We calculated lattice parameter b and band gap for 8 crystals of space group P2/c. All values come from LDA calculations carried out in SIESTA.

```
crystal   b (Å)  band gap (eV)
Ti4CN    5.8525           0.00
Hf4CN    6.2892           0.00
Zr4CN    6.4008           0.00
SnPb     8.5057           0.00
ZnWO4    5.6410           2.79
NbInO4   5.7514           3.14
YTaO4    5.3410           3.92
ScTaO4   5.6048           4.09
```

As a rule, though not without exceptions, the lattice parameter b is smaller for crystals whose band gap is larger. A departure from this pattern is seen for NbInO4 and ZnWO4. Their band gaps are 3.14 eV and 2.79 eV, so NbInO4 has the larger band gap, but the lattice parameters b are 5.7514 Å and 5.6410 Å, so the lattice parameter b of NbInO4 is larger. Separating the table into crystals that contain oxygen and those that do not gives mean band gaps of 3.48 eV for the 4 in the first group and 0.00 eV for the rest.